We calculated the effective hole mass and mean nearest-neighbour distance of 6 crystals of three elements with PBE, using VASP 6.6.1, and the results are given below. The mean atomic mass followed directly from the chemical formula.

| crystal | structure | mean atomic mass (u) | hole mass (mₑ) | mean nearest-neighbour distance (Å) |
|---|---|---|---|---|
| Al8AsP7 | R3m | 31.72 | 0.4 | 2.3879 |
| Al6P5N | P31m | 27.56 | 0.4 | 2.1857 |
| LaNbO4 | Pmc2_1 | 49.30 | 1.3 | 2.0499 |
| GeSnO4 | P2_1/c | 42.56 | 1.5 | 1.9364 |
| LuTaO4 | C2/c | 69.99 | 1.9 | 1.9676 |
| Ag2SnCl6 | P4/mnc | 60.79 | 2.5 | 2.5158 |

Crystals with a higher mean atomic mass mostly had a larger effective hole mass as well. One exception was LaNbO4: its mean atomic mass was higher than that of GeSnO4 (49.30 u against 42.56 u), yet its effective hole mass was smaller (1.3 mₑ against 1.5 mₑ).